For 12 crystals that contain aluminium, the table gives the minimum direct gap and effective electron mass as calculated with optB88-vdW in VASP 6.6.1. All structures used here had previously been relaxed with PBEsol. The mean atomic mass is not a result of the calculations but follows from the formula.

```
crystal            minimum direct gap (eV)  mean atomic mass (u)  electron mass (mₑ)
Al5In3Sb8 (Cm)                       0.660                    91               0.050
AlIn3P4 (P-43m)                      1.183                    62               0.102
Al5InAs6 (Pmm2)                      1.308                    58               0.221
Al5As3P2 (R3m)                       2.130                    42               0.338
LuYAl2O6 (P4/mmm)                    3.687                    41               0.465
LuAl2GaO6 (C2/m)                     3.817                    39               0.393
AlGa2InO6 (R3)                       2.994                    38               0.257
Sc2AlGaO6 (P-6m2)                    3.439                    28               0.583
Sc3Al2N5 (C2/m)                      1.482                    26               0.329
ScAlN2 (Pna2_1)                      2.628                    25               1.447
ScAl2N3 (I-4m2)                      2.572                    23               0.483
Al2O3 (C2/m)                         4.989                    20               0.387
```

The effective electron mass of ScAlN2, 1.447 mₑ, is the largest in the table, and that of Al5In3Sb8, 0.050 mₑ, is the smallest. Crystals with a higher mean atomic mass tend to have a smaller effective electron mass.

The tendency does not hold for LuYAl2O6 and Sc3Al2N5: the mean atomic mass of LuYAl2O6 is higher (41 u against 26 u), but its effective electron mass, 0.465 mₑ, is larger than that of Sc3Al2N5, 0.329 mₑ. A mean effective electron mass of 0.753 mₑ holds for the 3 crystals that contain nitrogen, and one of 0.311 mₑ for the others.